Calculated mean nearest-neighbour distance, density of states near the Fermi level and work function of single layers

For each of 11 single layers the table gives mean nearest-neighbour distance, density of states near the Fermi level and work function from PBE calculations run in Quantum ESPRESSO 7.5.

```
crystal  mean nearest-neighbour distance (Å)  DOS within 0.2 eV of the Fermi level (states/eV per atom)  work function (eV)
NbO2                                    2.08                                                        0.8               7.015
ZrMoS4                                  2.46                                                        0.6               6.150
VMoS4                                   2.37                                                        0.5               5.962
ZrSnSe4                                 2.72                                                        0.2               5.939
TiReS4                                  2.39                                                        0.3               5.808
NbSnS4                                  2.51                                                        0.5               5.744
VS2                                     2.35                                                        0.5               5.507
TiSe2                                   2.56                                                        0.3               5.342
Ta2GeO2                                 2.08                                                        0.6               4.944
Ge                                      2.37                                                        0.1               4.716
Mo2GeO2                                 2.00                                                        0.9               4.694
```

In this table, a larger mean nearest-neighbour distance usually comes with a lower density of states near the Fermi level. An exception: NbSnS4 has a larger mean nearest-neighbour distance than Ge (2.51 Å against 2.37 Å), yet its density of states near the Fermi level is higher (0.5 states/eV per atom against 0.1 states/eV per atom). ZrMoS4 is another exception: its mean nearest-neighbour distance is larger than that of VMoS4 (2.46 Å against 2.37 Å), yet its density of states near the Fermi level, 0.6 states/eV per atom, is higher than the 0.5 states/eV per atom of VMoS4. Of all entries, Mo2GeO2 reaches the highest density of states near the Fermi level, 0.9 states/eV per atom, while Ge has the lowest density of states near the Fermi level, 0.1 states/eV per atom. Mean density of states near the Fermi level: 0.8 states/eV per atom for the 3 crystals that contain oxygen, 0.4 states/eV per atom for the remaining ones.